For 9 crystals with the rock-salt structure, the band gap and transverse speed of sound given here were calculated with WC, using GPAW. The mean atomic mass in the table is not a result of the calculations but follows directly from the chemical formula.

```
crystal  band gap (eV)  mean atomic mass (u)  transverse speed of sound (km/s)
CdO              0.000                 64.20                              2.43
LaS              0.000                 85.48                              2.72
TaGe             0.000                126.79                              2.33
GaN              0.414                 41.87                              4.87
TaC              0.000                 96.48                              3.97
SrTe             1.585                107.61                              2.10
BaO              1.855                 76.66                              2.57
BaSe             1.774                108.15                              2.14
InN              0.000                 64.41                              3.51
```

The highest transverse speed of sound in the table belongs to GaN (4.87 km/s), the lowest to SrTe (2.10 km/s). Crystals with a higher transverse speed of sound tend, on the whole, to have a lower mean atomic mass. The tendency does not hold for TaC and CdO. With a transverse speed of sound of 3.97 km/s, TaC exceeds CdO (2.43 km/s) in this respect, but its mean atomic mass of 96.48 u is higher than that of CdO, which is 64.20 u.